## Elastic constant C11, transverse speed of sound and volume per atom for a set of crystals that contain zirconium

We report calculated elastic constant C11, transverse speed of sound and volume per atom for 14 crystals that contain zirconium. Calculations used rigid-ion Morse in LAMMPS. Unlike the other columns, the mean atomic mass follows from the chemical formula rather than from calculation. Such calculations give no indication of whether every crystal here can be made. Some are hypothetical.

```json
[
  {"crystal": "BaZrO3", "structure": "cubic perovskite", "mean atomic mass (u)": 55, "C11 (GPa)": 375.9, "transverse speed of sound (km/s)": 4.1, "volume per atom (Å³)": 14.778},
  {"crystal": "Ba3Zr2SnO9", "structure": "P4/mmm", "mean atomic mass (u)": 57, "C11 (GPa)": 342.9, "transverse speed of sound (km/s)": 3.9, "volume per atom (Å³)": 14.546},
  {"crystal": "CaZr2ZnO6", "structure": "P4/mmm", "mean atomic mass (u)": 38, "C11 (GPa)": 428.9, "transverse speed of sound (km/s)": 4.6, "volume per atom (Å³)": 14.031},
  {"crystal": "Sr2ZrSnO6", "structure": "Fm-3m", "mean atomic mass (u)": 48, "C11 (GPa)": 330.8, "transverse speed of sound (km/s)": 4.1, "volume per atom (Å³)": 13.914},
  {"crystal": "Ba2Zr2Ti3O12", "structure": "R-3", "mean atomic mass (u)": 42, "C11 (GPa)": 238.2, "transverse speed of sound (km/s)": 3.3, "volume per atom (Å³)": 13.258},
  {"crystal": "BaSrZrGeO6", "structure": "F-43m", "mean atomic mass (u)": 48, "C11 (GPa)": 288.4, "transverse speed of sound (km/s)": 3.9, "volume per atom (Å³)": 12.953},
  {"crystal": "BaZrFe2O6", "structure": "R3", "mean atomic mass (u)": 44, "C11 (GPa)": 286.0, "transverse speed of sound (km/s)": 3.4, "volume per atom (Å³)": 12.336},
  {"crystal": "ZrMn2SnO6", "structure": "R3", "mean atomic mass (u)": 42, "C11 (GPa)": 285.8, "transverse speed of sound (km/s)": 4.0, "volume per atom (Å³)": 12.086},
  {"crystal": "Mg4ZrSnO8", "structure": "F-43m", "mean atomic mass (u)": 31, "C11 (GPa)": 155.9, "transverse speed of sound (km/s)": 2.8, "volume per atom (Å³)": 11.938},
  {"crystal": "ZrTiMn2O6", "structure": "R3", "mean atomic mass (u)": 34, "C11 (GPa)": 280.0, "transverse speed of sound (km/s)": 3.7, "volume per atom (Å³)": 11.737},
  {"crystal": "Zr2TiSiO8", "structure": "I-4m2", "mean atomic mass (u)": 32, "C11 (GPa)": 433.3, "transverse speed of sound (km/s)": 4.3, "volume per atom (Å³)": 11.639},
  {"crystal": "ZrTiNi2O6", "structure": "R3", "mean atomic mass (u)": 35, "C11 (GPa)": 316.6, "transverse speed of sound (km/s)": 3.7, "volume per atom (Å³)": 11.046},
  {"crystal": "ZrSi2SnO8", "structure": "I-4m2", "mean atomic mass (u)": 33, "C11 (GPa)": 461.4, "transverse speed of sound (km/s)": 4.5, "volume per atom (Å³)": 10.849},
  {"crystal": "Zr3GeO8", "structure": "R-3m", "mean atomic mass (u)": 40, "C11 (GPa)": 437.8, "transverse speed of sound (km/s)": 4.6, "volume per atom (Å³)": 10.541}
]
```

In most cases the transverse speed of sound is higher where the elastic constant C11 is higher. Compared with ZrMn2SnO6, ZrTiNi2O6 has a higher elastic constant C11 (316.6 GPa against 285.8 GPa), while its transverse speed of sound is lower (3.7 km/s against 4.0 km/s).